This table collects calculated volume per atom, maximum atomic spin moment, formation energy and Drude plasma energy for 9 crystals that contain cobalt, obtained with PBE in Quantum ESPRESSO.

```
crystal                volume per atom (Å³)  max. spin moment of an atom (μB)  formation energy (eV/atom)  Drude plasma energy (eV)
FeCo (CsCl type)                     11.519                             2.830                     -0.0711                     6.549
Co3Pd (Cu3Au type)                   12.208                             1.897                      0.0672                     6.598
CoPd3 (Cu3Au type)                   14.478                             2.170                      0.0471                     5.997
CoCu (WC type)                       11.447                             1.723                      0.1588                     6.534
HfCoSi (half-Heusler)                16.141                             0.449                     -0.5493                     2.990
FeCo2Pd (P4mm)                       12.392                             2.872                      0.0046                     6.123
CoRh (WC type)                       12.864                             2.022                      0.0363                     6.243
CoPd (WC type)                       13.451                             2.047                      0.0911                     6.209
Al3Co (P-3m1)                        14.344                             0.602                     -0.1269                     5.960
```

The Drude plasma energy of Co3Pd, 6.598 eV, is the highest value in the table, and that of HfCoSi, 2.990 eV, is the lowest. The volume per atom and the Drude plasma energy tend to move in opposite directions: a larger volume per atom usually goes with a lower Drude plasma energy. An exception is Co3Pd, whose volume per atom of 12.208 Å³ is larger than that of CoCu (11.447 Å³), while its Drude plasma energy, 6.598 eV, is higher than that of CoCu, 6.534 eV.